## Net spin moments per atom across crystals of two elements

Here are 9 crystals of two elements. Their net spin moments per atom were calculated with LDA in GPAW. The mean atomic mass is not a computed result, it follows from the formula.

| crystal | mean atomic mass (u) | net moment per atom (μB) |
|---|---|---|
| CrB2 (P6/mmm) | 25 | 0.000 |
| VO2 (I4_1/amd) | 28 | 0.313 |
| CrCl2 (Pnn2) | 41 | 0.000 |
| NiCl2 (rutile) | 43 | 0.000 |
| AlCo3 (Cu3Au type) | 51 | 0.357 |
| CoCu2 (fluorite) | 62 | 0.483 |
| MnGa (P4/mmm) | 62 | 1.134 |
| FeRh (CsCl type) | 79 | 2.005 |
| CoAg (NiAs type) | 83 | 0.796 |

Where the net spin moment per atom is larger, the mean atomic mass is mostly higher as well. VO2 and NiCl2 go against this: VO2 has the larger net spin moment per atom (0.313 μB vs 0.000 μB), yet its mean atomic mass is lower (28 u vs 43 u).